**Memo on volume per atom, formation energy and density of crystals of space group Pm**

The volume per atom, formation energy and density of 18 crystals of space group Pm are tabulated below. I obtained them from calculations with PBE+D3(BJ), carried out in GPAW 26.7.0. Unlike the calculated columns, the mean atomic mass needs nothing beyond the formula.

```
crystal        volume per atom (Å³)  formation energy (eV/atom)  mean atomic mass (u)  density (g/cm³)
ScVAs2Cl2                     21.22                       -0.87                  52.8             4.13
ZnSnO2                        14.86                       -1.17                  54.0             6.04
Hf2Ti2BrN4Cl3                 18.48                       -1.71                  57.9             5.20
Nb2SeS3                       19.17                       -1.10                  60.2             5.21
NbSn3Se4S4                    23.96                       -0.39                  74.4             5.16
LuVAs2Cl2                     22.89                       -0.86                  74.4             5.40
Mo4Te3S5                      19.77                       -0.69                  77.2             6.49
Sn4Se5S3                      24.38                       -0.44                  80.5             5.48
BiSb3S4Br4                    26.22                       -0.66                  85.2             5.39
W4SeS7                        17.71                       -0.91                  86.6             8.12
TiWMo2Se8                     20.30                       -0.63                  87.9             7.19
Mo4Te2Se5S                    20.36                       -0.60                  88.8             7.24
ZrHfTeSeS2                    24.69                       -1.38                  90.1             6.06
Sb4SeS3I4                     29.29                       -0.54                  97.5             5.53
GaInTe2                       32.17                       -0.29                 109.9             5.67
Sb2As2Te5Se                   28.24                       -0.07                 111.0             6.53
WMoAs2I2                      22.41                        0.00                 113.9             8.44
Bi2TeSeS                      28.90                       -0.34                 131.3             7.55
```

No crystal in the table exceeds WMoAs2I2 in density (8.44 g/cm³), and none falls below ScVAs2Cl2 (4.13 g/cm³). Density and mean atomic mass broadly move together. Most crystals with a higher density also have a higher mean atomic mass. One exception is ZnSnO2: its density is higher than that of BiSb3S4Br4 (6.04 g/cm³ against 5.39 g/cm³), yet its mean atomic mass is lower (54.0 u against 85.2 u). I attribute the lower density of BiSb3S4Br4 to volume per atom alone. At 26.22 Å³ against 14.86 Å³ for ZnSnO2, the extra room more than offsets the heavier atoms. Taking only the 3 crystals that contain tungsten, I get a mean density of 7.92 g/cm³, compared with 5.81 g/cm³ for all other entries. ZnSnO2 and ZrHfTeSeS2 have nearly the same density (6.04 g/cm³ and 6.06 g/cm³) but clearly different mean atomic masses (54.0 u and 90.1 u).